## Calculated change in volume per atom and substitution energy for point defects in crystals that contain lithium

Below are 14 point defects in crystals that contain lithium with their change in volume per atom and substitution energy. Each value was calculated in UPET with PET-OMat-S.

```
crystal     crystal structure                      defect  change in volume (%)  substitution energy (eV)
NaLiCl2O8                Amm2  Se-doped, cell of 24 atoms                  4.69                    -1.137
LiTaO3                    R3c  Sc-doped, cell of 40 atoms                  1.93                    -0.472
LiAl2AgPd4               R-3m  Ni-doped, cell of 32 atoms                 -1.67                    -0.169
CaLiSn                  P-6m2  Cd-doped, cell of 36 atoms                  0.14                    -0.098
Li4RhH4                  I4/m  Ir-doped, cell of 36 atoms                  0.41                    -0.041
LiZrAlPd                F-43m   Y-doped, cell of 32 atoms                  1.38                     0.006
LiBi                   P4/mmm  Ag-doped, cell of 32 atoms                 -2.17                     0.130
Li6ZnCd                  R-3m  Mn-doped, cell of 32 atoms                 -1.57                     0.736
Li9Al4                   C2/m  Fe-doped, cell of 26 atoms                 -1.07                     1.819
LiGaSe2                Pna2_1  Sb-doped, cell of 32 atoms                  1.90                     2.333
Li2BrCl                  Imma  Se-doped, cell of 32 atoms                  1.03                     2.342
LiNbO3                    R3c  Sn-doped, cell of 40 atoms                  5.09                     3.631
NaLiNb2O6                  R3  Hg-doped, cell of 40 atoms                  0.84                     4.092
Li2AlGaO4                C2/m  Cd-doped, cell of 32 atoms                  4.28                     4.450
```

The largest change in volume per atom belongs to Sn-doped LiNbO3 (5.09 %). The smallest change in volume per atom belongs to Ag-doped LiBi (-2.17 %). In this table, the change in volume per atom says little about the substitution energy. Sc-doped LiTaO3 and Sb-doped LiGaSe2 have nearly the same change in volume per atom (1.93 % and 1.90 %). Their substitution energy differs clearly: -0.472 eV against 2.333 eV.